Survey of crystals that contain titanium: shear modulus, minimum optical phonon frequency and mean nearest-neighbour distance

This table gives calculated shear modulus, minimum optical phonon frequency and mean nearest-neighbour distance for 12 crystals that contain titanium. The method is r2SCAN, and the program is the unnamed code. The mean atomic mass is not a calculated result. It follows directly from the formula.

```
crystal,structure,shear modulus (GPa),min. optical phonon at Γ (cm⁻¹),mean atomic mass (u),mean nearest-neighbour distance (Å)
TiAlN2,P4/mmm,202,285.9,25.72,2.068
HfTiCO,P4/mmm,156,186.3,63.59,2.206
Zr2TiNbN4,P-6m2,148,111.1,47.41,2.205
TiVMoC2,R3m,144,151.9,43.76,2.086
TiCo6Mo,P-6m2,140,147.2,62.18,2.442
TiVSi4,F222,136,193.8,35.19,2.486
TiGeO4,Cmmm,134,119.4,30.75,1.906
Sr2TiGeO6,Fm-3m,127,80.3,39.17,2.068
HfTiPC,P4/mmm,124,-117.0,67.34,2.358
Ti2AlB,P6_3/mmc,81,87.6,33.38,2.369
TiAlAg,I4mm,63,130.3,60.91,2.754
TiAlAg2,P4/mmm,48,88.9,72.65,2.780
```

In general, the minimum optical phonon frequency is higher where the shear modulus is higher, though not in every case. Zr2TiNbN4 and TiVSi4 go against the tendency. With 148 GPa against 136 GPa, the shear modulus of Zr2TiNbN4 is higher, while its minimum optical phonon frequency, 111.1 cm⁻¹, is lower than that of TiVSi4, 193.8 cm⁻¹. A mean shear modulus of 98 GPa holds for the 4 crystals that contain aluminium, against 139 GPa for the rest. The table lists imaginary phonon frequencies as negative numbers. Any such value shows that the structure is unstable in this form.